# Formation energy, elastic constant C11 and Young's modulus of crystals of three elements

The table lists the formation energy, elastic constant C11 and Young's modulus of 19 crystals of three elements, calculated with LDA in SIESTA.

```
crystal          structure  formation energy (eV/atom)  C11 (GPa)  Young's modulus (GPa)
Si6GeSn                R3m                      0.0666      161.5                    132
SiGe4Sn3             P-43m                      0.0494       95.7                     93
In4Sb3P              P-43m                     −0.0859       72.3                     59
CdHg3Te4             P-43m                     −0.1154       61.2                     38
Ni2RuGe6             P-3m1                     −0.1336      169.2                     82
Ga2TeSe              P-6m2                     −0.4069       86.0                     46
TiNiSn        half-Heusler                     −0.5672      274.7                    207
VCoSi         half-Heusler                     −0.6486      370.5                    290
Zn3TeS2               P3m1                     −0.6616      126.1                     77
LiInSe2               P3m1                     −0.8033       63.6                     35
WSeS                  P3m1                     −0.8636      203.2                     90
LiCu3O2               R-3m                     −0.9021      124.5                     15
MgHgS2                 R3m                     −0.9550       93.1                     42
AlGaS3                 R-3                     −1.0931      176.6                    110
HfMoS4               P-6m2                     −1.4042      186.3                     76
Hf2SeS3               P3m1                     −1.7082      151.9                     79
Mg4AsCl5             P-62m                     −1.7168       54.6                     27
NaLiCl2             P4/mmm                     −2.0505       61.9                     53
NbPbO3    cubic perovskite                     −2.4264      392.6                    125
```

In most of the table, where the Young's modulus is higher, the elastic constant C11 is higher as well. Compare NaLiCl2 (Young's modulus 53 GPa, elastic constant C11 61.9 GPa) with LiCu3O2 (Young's modulus 15 GPa, elastic constant C11 124.5 GPa). The Young's modulus is higher for NaLiCl2, but the elastic constant C11 is lower, contrary to the tendency. NbPbO3 has the highest elastic constant C11 in the table (392.6 GPa). The lowest elastic constant C11 is found for Mg4AsCl5 (54.6 GPa).